The table below lists the net spin moments per atom of 16 crystals of space group P4/mmm, calculated with LDA in SIESTA 5.4.2. Structure relaxation had been done in advance, with PBE. The mean atomic mass was not a result of the calculations. It follows from the formula.

| crystal | mean atomic mass (u) | net moment per atom (μB) |
|---|---|---|
| MnNiO2 | 36.41 | 1.34 |
| Ca2TaVO6 | 40.80 | 0.17 |
| Ti2AlCo | 45.41 | 0.00 |
| Sr3Ru2SnO9 | 48.51 | 0.00 |
| Sr2TaVO6 | 50.31 | 0.18 |
| Ba2TiRuO6 | 51.96 | 0.01 |
| Al2CoRh | 53.95 | 0.01 |
| Al2Ni9Pd | 57.39 | 0.20 |
| CrGa2Fe | 61.82 | 0.00 |
| Ti2Nb2Co5Ni | 63.49 | 0.25 |
| MnNi6Pd | 64.19 | 0.84 |
| TiNbPb2O6 | 65.12 | 0.00 |
| Fe5Co2Pd3 | 71.64 | 1.86 |
| Fe3Co2Pt | 80.08 | 2.00 |
| Mn2GaAu | 94.14 | 0.00 |
| Mn2AuGe | 94.87 | 0.00 |

We found no clear connection between the net spin moment per atom and the mean atomic mass of these crystals.